Band gap and volume per atom in crystals that contain silicon, computed values

Calculated values only: band gap and volume per atom of 13 crystals that contain silicon, obtained with VASP 6.6.1 at the GAM level. The mean atomic mass is not a calculated result. It follows directly from the formula.

| crystal | structure | mean atomic mass (u) | band gap (eV) | volume per atom (Å³) |
|---|---|---|---|---|
| BeSiN2 | I-42d | 16 | 4.13 | 8.55 |
| MgSiN2 | I-42d | 20 | 3.77 | 10.68 |
| HfSiO4 | I4_1/amd | 45 | 5.25 | 10.92 |
| NiSi2 | fluorite | 38 | 0.00 | 12.59 |
| SiO2 | P3_221 | 20 | 5.78 | 13.03 |
| TaVSi2As2 | P4mm | 73 | 0.00 | 14.36 |
| PdPt3Si8 | C2/m | 76 | 0.00 | 15.39 |
| PtSi2 | Pnnm | 84 | 0.00 | 15.47 |
| PdSi2 | fluorite | 54 | 0.00 | 15.49 |
| PtSi2 | fluorite | 84 | 0.00 | 15.59 |
| TiPtSi | half-Heusler | 90 | 0.55 | 16.78 |
| MgSiP2 | I-42d | 29 | 1.84 | 20.67 |
| Ga2SiS | I-42d | 50 | 1.38 | 22.87 |

Mean band gap: 0.14 eV for the 4 crystals that contain platinum, 2.46 eV for all others. The band gap mostly runs against the mean atomic mass here, with some exceptions. TiPtSi and NiSi2 go against this: TiPtSi has the higher mean atomic mass (90 u against 38 u), yet its band gap is larger, 0.55 eV against 0.00 eV.